### Table of maximum zone-centre phonon frequency without LO shift, minimum optical phonon frequency, mean nearest-neighbour distance and formation energy for crystals that contain oxygen

For 15 crystals that contain oxygen we calculated maximum zone-centre phonon frequency without LO shift, minimum optical phonon frequency, mean nearest-neighbour distance and formation energy with SevenNet-0, using SevenNet 0.13.0, and collected the results in the table.

```
crystal     structure  max. phonon at Γ, no LO shift (cm⁻¹)  min. optical phonon at Γ (cm⁻¹)  mean nearest-neighbour distance (Å)  formation energy (eV/atom)
Sr2HfTiO6        I4/m                                   793                            −52.1                                 2.12                     −3.2968
Sc2SO2         I4/mmm                                   600                            −67.0                                 2.27                     −2.9363
SrTi2PbO6       I-42m                                   774                           −153.8                                 2.12                     −2.7548
GdY3Ga4O12         Pm                                   628                             81.8                                 2.06                     −2.7256
HfAl2PbO6         R32                                   780                           −231.2                                 1.98                     −2.5842
Sr2NbSbO6        Pmm2                                   735                            −93.7                                 2.08                     −2.3940
CsLuC2O6         C2/c                                  1510                             18.4                                 1.56                     −2.2240
Ca2TeO           R-3m                                   233                             74.9                                 2.74                     −2.0108
Sc2SnPbO6      P4/mmm                                   631                           −225.6                                 2.20                     −1.9484
BaSrRu2O6      P4/mmm                                   548                             61.4                                 2.17                     −1.7634
ScAuO3           C2/c                                   594                             84.1                                 2.04                     −1.7600
K2Sn2O3          R-3m                                   624                            −79.2                                 2.35                     −1.4860
TiIr3O8          Cmmm                                   690                            109.0                                 1.98                     −1.3240
Na4PtO4          I4/m                                   566                            105.8                                 2.12                     −1.1932
ZnSn5O6         P-3m1                                   390                           −168.5                                 2.45                     −0.8804
```

For the mean nearest-neighbour distance, the two ends of the table are CsLuC2O6 at 1.56 Å and Ca2TeO at 2.74 Å. In most pairs, the crystal with the larger mean nearest-neighbour distance has the lower maximum zone-centre phonon frequency without LO shift. An exception appears with Sr2HfTiO6 (mean nearest-neighbour distance 2.12 Å, maximum zone-centre phonon frequency without LO shift 793 cm⁻¹) and ScAuO3 (mean nearest-neighbour distance 2.04 Å, maximum zone-centre phonon frequency without LO shift 594 cm⁻¹): the crystal with the larger mean nearest-neighbour distance, Sr2HfTiO6, has the higher maximum zone-centre phonon frequency without LO shift. The same happens for SrTi2PbO6 and GdY3Ga4O12. Although SrTi2PbO6 has the larger mean nearest-neighbour distance of the two (2.12 Å for SrTi2PbO6, 2.06 Å for GdY3Ga4O12), its maximum zone-centre phonon frequency without LO shift is higher, with 774 cm⁻¹ against 628 cm⁻¹ for GdY3Ga4O12.

We record imaginary phonon frequencies as negative numbers in the table. A structure with any of these is not stable in this form.